The 12 crystals that contain bismuth in the table below were calculated with PET-OMat-S in UPET 0.3.1, and for each we give the density, Poisson's ratio, shear modulus and transverse speed of sound. Calculations of this kind do not tell us whether all of these crystals can be made, and some of them exist only on paper.

| crystal | structure | density (g/cm³) | Poisson's ratio | shear modulus (GPa) | transverse speed of sound (km/s) |
|---|---|---|---|---|---|
| PtBi | CsCl type | 15.38 | 0.439 | 13.79 | 0.95 |
| HfPdBi | I4mm | 12.35 | 0.395 | 19.62 | 1.26 |
| Nb6BiSb | Pm-3 | 9.59 | 0.368 | 43.62 | 2.13 |
| KBi2 | cubic Laves | 6.87 | 0.327 | 11.82 | 1.31 |
| Hf3Ru3BiP2 | P-6 | 12.13 | 0.327 | 63.02 | 2.28 |
| GaTlBi2 | P3m1 | 7.48 | 0.309 | 13.04 | 1.32 |
| Ga3InBBi5 | R3m | 7.07 | 0.306 | 16.34 | 1.52 |
| Cd2Ge2BiAs2P | C2 | 5.70 | 0.294 | 22.29 | 1.98 |
| Sr3Ca5In2Bi2 | Fmm2 | 4.17 | 0.292 | 12.19 | 1.71 |
| LaNdBi2 | R-3m | 8.14 | 0.292 | 23.11 | 1.69 |
| In4BiSb2P | Pmm2 | 5.65 | 0.289 | 18.98 | 1.83 |
| KBiO3 | cubic perovskite | 6.23 | 0.188 | 66.19 | 3.26 |

Broadly, where the Poisson's ratio is higher, the density is higher too. The trend does not hold for KBi2 and LaNdBi2. Although the Poisson's ratio of KBi2 is higher (0.327 versus 0.292), its density (6.87 g/cm³) is lower than that of LaNdBi2 (8.14 g/cm³). Looking at the density, the largest value belongs to PtBi (15.38 g/cm³) and the smallest to Sr3Ca5In2Bi2 (4.17 g/cm³).